## Point defects in crystals that contain yttrium and their calculated density of states near the Fermi level and substitution energy

The following values are calculated, not measured: density of states near the Fermi level and substitution energy for 11 point defects in crystals that contain yttrium, obtained with PBEsol in VASP.

| crystal | crystal structure | defect | DOS within 0.4 eV of the Fermi level (states/eV per atom) | substitution energy (eV) |
|---|---|---|---|---|
| YB6 | Pm-3m | Ta-doped, cell of 28 atoms | 0.18 | 4.3 |
| LiYCu4 | F-43m | Cd-doped, cell of 24 atoms | 0.50 | 0.2 |
| YAlRu3Si | P-6m2 | Sc-doped, cell of 36 atoms | 0.93 | 0.7 |
| YAl3 | P6_3/mmc | Ga-doped, cell of 24 atoms | 0.33 | -0.2 |
| Y3Si2I | P-3m1 | Sb-doped, cell of 24 atoms | 0.28 | -1.0 |
| YCuAsP | P4/nmm | Hf-doped, cell of 32 atoms | 0.18 | 1.0 |
| YIr2 | cubic Laves | Ag-doped, cell of 24 atoms | 0.69 | 1.0 |
| YSc2N3 | P-3m1 | Hf-doped, cell of 24 atoms | 0.09 | -0.8 |
| YZrHCl | R3m | Sc-doped, cell of 28 atoms | 0.87 | -0.1 |
| YC2 | I4/mmm | Zr-doped, cell of 24 atoms | 0.27 | 0.6 |
| YB2C2 | P4/mbm | La-doped, cell of 40 atoms | 0.17 | 0.4 |

Of the crystals listed, Sc-doped YAlRu3Si has the highest density of states near the Fermi level, at 0.93 states/eV per atom, while Hf-doped YSc2N3 has the lowest, at 0.09 states/eV per atom. I see no clear relation between the density of states near the Fermi level and the substitution energy in this table. All defects considered are neutral. Their energies are given for atoms exchanged with the pure elements.